For 9 yttrium vacancies in crystals that contain oxygen, maximum gap near the Fermi level, maximum atomic spin moment and defect formation energy were calculated with r2SCAN using VASP. The results are tabulated below.

| crystal | crystal structure | defect | max. gap near the Fermi level (eV) | max. spin moment of an atom (μB) | defect formation energy (eV) |
|---|---|---|---|---|---|
| YAlO3 | R32 | Y vacancy, cell of 39 atoms | 4.05 | 0.45 | 11.3 |
| Y2ScAlO6 | R-3 | Y vacancy, cell of 39 atoms | 4.55 | 0.55 | 13.0 |
| Y2Sc4O9 | R3 | Y vacancy (7-fold site), cell of 59 atoms | 3.59 | 0.60 | 13.4 |
| La2LuY3O9 | P3m1 | Y vacancy (site 3 of 3), cell of 44 atoms | 4.41 | 0.26 | 13.7 |
| LaYO3 | P3m1 | Y vacancy, cell of 29 atoms | 3.93 | 0.59 | 13.9 |
| LaY3O6 | P3m1 | Y vacancy (site 2 of 3), cell of 29 atoms | 4.24 | 0.44 | 14.1 |
| Y2Zr2O7 | Fd-3m | Y vacancy, cell of 43 atoms | 3.42 | 0.20 | 15.2 |
| Y2TaNbO8 | C2 | Y vacancy (site 2 of 2), cell of 23 atoms | 2.67 | 0.58 | 15.9 |
| YVO4 | I4_1/amd | Y vacancy, cell of 35 atoms | 2.88 | 0.41 | 17.0 |

Crystals with a higher defect formation energy mostly have a smaller maximum gap near the Fermi level. Against this tendency, the Y vacancy in LaY3O6 has a higher defect formation energy than the Y vacancy in Y2Sc4O9 (14.1 eV against 13.4 eV) and still a larger maximum gap near the Fermi level (4.24 eV against 3.59 eV). The defect formation energy ranges from 11.3 eV for the Y vacancy in YAlO3 to 17.0 eV for the Y vacancy in YVO4.

Defect energies are for neutral defects, with atoms exchanged with the pure elements.